### Table of Debye temperature, minimum optical phonon frequency and maximum zone-centre phonon frequency without LO shift for crystals that contain molybdenum

The table holds Debye temperature, minimum optical phonon frequency and maximum zone-centre phonon frequency without LO shift for 13 crystals that contain molybdenum. The values come from PBEsol calculations run in the unnamed code.

```
crystal             elastic Debye temperature (K)  min. optical phonon at Γ (cm⁻¹)  max. phonon at Γ, no LO shift (cm⁻¹)
NbMoSi (Fmmm)                              502.62                            146.2                                 459.5
NbWMo2 (Cmmm)                              409.84                             97.6                                 252.6
TiAl5AgMo (P4/mmm)                         510.72                            130.3                                 330.0
TiMo (Cmmm)                                346.60                            175.2                                 236.0
ThMoB4 (Cmmm)                              678.27                            131.0                                 874.0
NbAlMoC (P-6m2)                            591.12                             81.7                                 656.5
VMoN2 (Pmm2)                               872.16                            236.4                                 644.3
NiMo3 (Pm-3n)                              464.63                            114.1                                 300.4
W4Mo3 (I4/mmm)                             400.66                             83.3                                 264.8
AlCu2Mo3 (P4/mmm)                          359.71                             91.3                                 354.2
AgMo3 (Cmmm)                               295.52                             23.3                                 253.8
Mo2SiGe (Cmmm)                             364.17                           -148.5                                 402.4
TaNbMo2 (Cmmm)                             344.47                             92.8                                 240.7
```

- The highest Debye temperature in the table belongs to VMoN2 (872.16 K), the lowest to AgMo3 (295.52 K).
- Where the maximum zone-centre phonon frequency without LO shift is higher, the Debye temperature is mostly higher too.
- AlCu2Mo3 and NbWMo2 do not fit. The maximum zone-centre phonon frequency without LO shift is higher for AlCu2Mo3 (354.2 cm⁻¹ against 252.6 cm⁻¹), while the Debye temperature of AlCu2Mo3 is lower (359.71 K against 409.84 K).
- Likewise, Mo2SiGe and NiMo3 do not follow the trend. Of the two, Mo2SiGe has the higher maximum zone-centre phonon frequency without LO shift (402.4 cm⁻¹ against 300.4 cm⁻¹), while its Debye temperature, 364.17 K, is lower than the 464.63 K of NiMo3.
- The maximum zone-centre phonon frequency without LO shift hardly separates NbAlMoC (656.5 cm⁻¹) from VMoN2 (644.3 cm⁻¹). Their Debye temperature does: 591.12 K against 872.16 K.

The table reports imaginary phonon frequencies as negative values. If one occurs, the structure is not stable in the form considered.